### Calculated minimum direct gaps of crystals of space group P3m1

The 10 crystals of space group P3m1 in the table below were treated with r2SCAN+D3(BJ) in GPAW 26.7.0, and their calculated minimum direct gaps are listed. The geometries were taken from earlier relaxations performed with PBE. The column for mean atomic mass requires no calculation, since it is fixed by the formula of each crystal.

| crystal | mean atomic mass (u) | minimum direct gap (eV) |
|---|---|---|
| Si7SnC8 | 25.71 | 2.74 |
| Al2Ga3InN6 | 38.50 | 1.43 |
| MgZnCdSe3 | 73.17 | 1.46 |
| In6AsP5 | 76.56 | 0.60 |
| Zn2TeSe | 84.33 | 0.93 |
| MgZnCdTe3 | 97.48 | 1.39 |
| Cd2HgSe3 | 110.39 | 0.29 |
| Zn3HgTe4 | 113.39 | 0.75 |
| HgZnTe2 | 130.29 | 0.35 |
| Cd2HgTe3 | 134.70 | 0.41 |

A larger minimum direct gap is, on the whole, accompanied by a lower mean atomic mass. The comparison of MgZnCdTe3 with In6AsP5 runs counter to this trend. Although MgZnCdTe3 has the larger minimum direct gap of the two (1.39 eV against 0.60 eV), its mean atomic mass is higher (97.48 u against 76.56 u).

Of the crystals considered, Si7SnC8 has the largest minimum direct gap, at 2.74 eV, whereas Cd2HgSe3, at 0.29 eV, has the smallest. The 4 crystals that contain mercury have a mean minimum direct gap of 0.45 eV, compared with 1.43 eV for the remainder.